# Crystals of space group P-4m2: calculated volume per atom, formation energy, bulk modulus and elastic constant C33

The table lists the volume per atom, formation energy, bulk modulus and elastic constant C33 of 10 crystals of space group P-4m2, calculated with PBEsol in GPAW 26.7.0.

<table>
<tr><th>crystal</th><th>volume per atom (Å³)</th><th>formation energy (eV/atom)</th><th>bulk modulus (GPa)</th><th>C33 (GPa)</th></tr>
<tr><td>ZnBeS2</td><td>16.63</td><td>−0.942</td><td>87.9</td><td>132.9</td></tr>
<tr><td>CsKMgSe2</td><td>33.46</td><td>−0.842</td><td>25.4</td><td>45.6</td></tr>
<tr><td>InAgSe2</td><td>27.22</td><td>−0.360</td><td>55.1</td><td>68.5</td></tr>
<tr><td>GaInAs2</td><td>25.48</td><td>−0.240</td><td>62.9</td><td>92.1</td></tr>
<tr><td>Hg4Te3Se</td><td>33.14</td><td>−0.177</td><td>44.1</td><td>52.7</td></tr>
<tr><td>GaAlSb2</td><td>28.84</td><td>−0.124</td><td>53.9</td><td>81.7</td></tr>
<tr><td>GaTlSb2</td><td>32.21</td><td>0.029</td><td>44.1</td><td>63.2</td></tr>
<tr><td>AlTlSb2</td><td>32.47</td><td>0.033</td><td>44.6</td><td>61.2</td></tr>
<tr><td>HfSiC2</td><td>13.02</td><td>0.051</td><td>175.9</td><td>278.3</td></tr>
<tr><td>GePbC2</td><td>14.77</td><td>0.990</td><td>138.8</td><td>224.9</td></tr>
</table>

A higher elastic constant C33 mostly goes with a smaller volume per atom in this table. Compared with InAgSe2, GaAlSb2 goes against the tendency. Its elastic constant C33 is higher (81.7 GPa against 68.5 GPa), but its volume per atom is larger (28.84 Å³ against 27.22 Å³). Of all entries, HfSiC2 has the highest elastic constant C33 (278.3 GPa) and CsKMgSe2 the lowest elastic constant C33 (45.6 GPa).